## Crystals of space group Pm-3m that contain nitrogen compared by minimum optical phonon frequency, formation energy and lattice parameter a

Using VASP 6.6.1 at the PBE level, we computed the minimum optical phonon frequency, formation energy and lattice parameter a of 12 crystals of space group Pm-3m that contain nitrogen. The table collects these results. No calculation is behind the mean atomic mass. The formula of each crystal determines it.

```
crystal  mean atomic mass (u)  min. optical phonon at Γ (cm⁻¹)  formation energy (eV/atom)   a (Å)
Ti3GaN4                  33.7                            162.5                     -1.1851  4.2749
YSc3N                    47.6                            161.3                     -0.5217  4.6456
Ti3AlN                   36.9                            143.7                     -0.9551  4.1278
ZnNi3N                   51.1                            143.1                     -0.1494  3.7676
Mg3ZnN                   30.5                            139.0                     -0.3262  4.2888
GaFe3N                   50.3                            137.4                     -0.1755  3.7927
Hf3InN4                  88.3                            118.5                     -1.1082  4.5973
Ta4C3N                   96.7                            115.8                     -0.7022  4.4642
Co4N                     49.9                            102.3                      0.0748  3.7214
GaCd3N                   84.2                            -34.5                      0.5032  4.6526
Nb4CN3                   53.2                           -183.9                     -0.9074  4.4349
NbMo3N4                  54.6                           -335.1                     -0.2972  4.3573
```

Of the crystals in the table, Ti3GaN4 has the highest minimum optical phonon frequency, 162.5 cm⁻¹, and NbMo3N4 has the lowest, -335.1 cm⁻¹. Compare the minimum optical phonon frequency with the mean atomic mass: where the first is higher, the second is usually lower. Compare YSc3N with Mg3ZnN. Although YSc3N has the higher minimum optical phonon frequency of the two (161.3 cm⁻¹ against 139.0 cm⁻¹), its mean atomic mass of 47.6 u is higher than the 30.5 u of Mg3ZnN. A frequency printed with a minus sign in this table is not a real negative frequency. It marks an imaginary one, and that is the sign that the structure is unstable in this form.